The table lists 18 point defects in crystals that contain hafnium with their maximum gap near the Fermi level and maximum atomic spin moment. All values were calculated with HSE06@PBE in GPAW. Before these calculations, each crystal structure had been relaxed with PBE.

```
crystal	crystal structure	defect	max. gap near the Fermi level (eV)	max. spin moment of an atom (μB)
Zr2HfSiO8	Cmmm	Nb-doped, cell of 48 atoms	2.2	0.66
Zr3HfO8	I-42m	N-doped, cell of 24 atoms	3.1	0.23
Hf2SiGeO8	I-4	Nb-doped, cell of 24 atoms	3.0	0.75
HfGeO4	Cmmm	Ge vacancy, cell of 23 atoms	2.9	0.61
HfSi2SnO8	Cmm2	N-doped, cell of 24 atoms	3.1	0.29
Ba2ZrHfO6	P4/mmm	P-doped, cell of 30 atoms	2.0	0.25
Sr2Hf7O16	R-3	Nb-doped, cell of 25 atoms	4.2	0.65
ZrHfO4	Pban	Hf vacancy, cell of 23 atoms	3.1	0.42
ZrHf3O8	Pmm2	N-doped, cell of 24 atoms	3.3	0.23
HfO2	P2_1/c	6.25% N	3.4	0.23
HfSiO4	I4_1/amd	25% Nb	3.5	0.75
Hf3Si3N8	R3	Ge-doped, cell of 28 atoms	1.4	0.11
MgHf2ZnO6	R3	Mg vacancy, cell of 39 atoms	4.8	0.20
HfGe5N8	Pm	C-doped, cell of 28 atoms	2.0	0.25
MgHfAl2O6	Imm2	Bi-doped, cell of 40 atoms	3.5	0.22
Hf2GeO6	C222	4.17% N	2.3	0.27
Hf3Ge3N8	R3	C-doped, cell of 28 atoms	2.1	0.26
HfSnO4	Cmmm	N-doped, cell of 24 atoms	2.8	0.28
```

A near match in maximum atomic spin moment (0.66 μB for Nb-doped Zr2HfSiO8, 0.65 μB for Nb-doped Sr2Hf7O16) does not mean a near match in maximum gap near the Fermi level. Here it is 2.2 eV against 4.2 eV. Sorting by maximum atomic spin moment does not sort by maximum gap near the Fermi level. In this set they seem unrelated. Take the averages. The 5 crystals that contain silicon come to 0.51 μB in maximum atomic spin moment, and the rest to 0.32 μB.